Listed here are 6 magnesium-doped crystals that contain sulfur together with their distance to the site's neighbours and substitution energy, each obtained from a PBEsol calculation in the unnamed code.

```json
[
  {"crystal": "Fe2TeSO8F2", "crystal structure": "C2", "defect": "Mg-doped, cell of 28 atoms", "mean distance to neighbours (Å)": 2.04, "substitution energy (eV)": -2.878},
  {"crystal": "CdS", "crystal structure": "wurtzite", "defect": "Mg-doped, cell of 36 atoms", "mean distance to neighbours (Å)": 2.46, "substitution energy (eV)": -1.556},
  {"crystal": "Zn3Cd2Se4S", "crystal structure": "R3m", "defect": "Mg-doped, cell of 40 atoms", "mean distance to neighbours (Å)": 2.48, "substitution energy (eV)": -1.475},
  {"crystal": "PbS", "crystal structure": "rock salt", "defect": "Mg-doped, cell of 32 atoms", "mean distance to neighbours (Å)": 2.75, "substitution energy (eV)": -1.314},
  {"crystal": "ZnS", "crystal structure": "zinc blende", "defect": "Mg-doped, cell of 32 atoms", "mean distance to neighbours (Å)": 2.42, "substitution energy (eV)": -1.088},
  {"crystal": "InBi2SbTe4S2", "crystal structure": "–", "defect": "Mg-doped, sheet, cell of 20 atoms", "mean distance to neighbours (Å)": 2.88, "substitution energy (eV)": -0.537}
]
```

At -0.537 eV, the substitution energy of Mg-doped InBi2SbTe4S2 is the highest listed, whereas that of Mg-doped Fe2TeSO8F2, at -2.878 eV, is the lowest. There is a broad tendency for the substitution energy to follow the distance to the site's neighbours, so that a larger distance to the site's neighbours mostly comes with a higher substitution energy. Among the crystals that break the pattern are Mg-doped Zn3Cd2Se4S and Mg-doped ZnS, where a larger distance to the site's neighbours for Mg-doped Zn3Cd2Se4S (2.48 Å against 2.42 Å) goes with a lower substitution energy (-1.475 eV against -1.088 eV).

The defects are neutral, and their energies refer to atoms exchanged with the pure elements.